# Results for crystals of space group I4mm: volume per atom, density and band gap

Calculations with PBEsol in the unnamed plane-wave code provide the volume per atom, density and band gap of 9 crystals of space group I4mm, which are set out in the table below. It should be kept in mind that the mean atomic mass is determined by the formula and is not an outcome of the calculations.

```
crystal,volume per atom (Å³),mean atomic mass (u),density (g/cm³),band gap (eV)
BaTe,41.81,132.47,5.261,1.49
ZrAgAu,18.25,132.02,12.010,0.00
Sn3Se,24.48,108.78,7.379,0.00
InP,20.34,72.90,5.952,0.00
KBr,35.13,59.50,2.813,4.34
GaN,9.76,41.87,7.124,0.21
TiAl3,15.57,32.20,3.435,0.00
MgS,17.39,28.18,2.690,2.73
HCl,20.31,18.23,1.490,5.05
```

As a rough tendency, rather than a strict rule, the density is lower for those crystals whose band gap is larger. The comparison between GaN and TiAl3 does not fit this picture. The band gap of GaN is 0.21 eV, larger than the 0.00 eV of TiAl3, but the density of GaN is higher, at 7.124 g/cm³ compared with 3.435 g/cm³.